Minimum optical phonon frequency, minimum direct gap and volume per atom for a set of crystals that contain selenium

All values in the table are calculated. They cover the minimum optical phonon frequency, minimum direct gap and volume per atom of 6 crystals that contain selenium and come from PBE+D4 runs in VASP.

| crystal | structure | min. optical phonon at Γ (cm⁻¹) | minimum direct gap (eV) | volume per atom (Å³) |
|---|---|---|---|---|
| Zn2TeSe | P-4m2 | 52 | 1.0 | 25.409 |
| BaAg2Se2 | I4/mmm | 52 | 0.8 | 24.275 |
| Bi2Se3 | R-3m | 44 | 0.1 | 28.145 |
| ZnCdSe2 | P3m1 | 35 | 0.7 | 25.641 |
| Cd2TeSe | P-4m2 | 34 | 0.5 | 31.544 |
| Al2SeS | P-6m2 | 26 | 2.3 | 22.840 |

At the top end, Cd2TeSe reaches a volume per atom of 31.544 Å³, and at the bottom end Al2SeS has 22.840 Å³. On the whole, the volume per atom is smaller where the minimum direct gap is larger. Compare Zn2TeSe and BaAg2Se2: 1.0 eV against 0.8 eV for the minimum direct gap, but 25.409 Å³ against 24.275 Å³ for the volume per atom, so the volume per atom of Zn2TeSe is larger despite its larger minimum direct gap.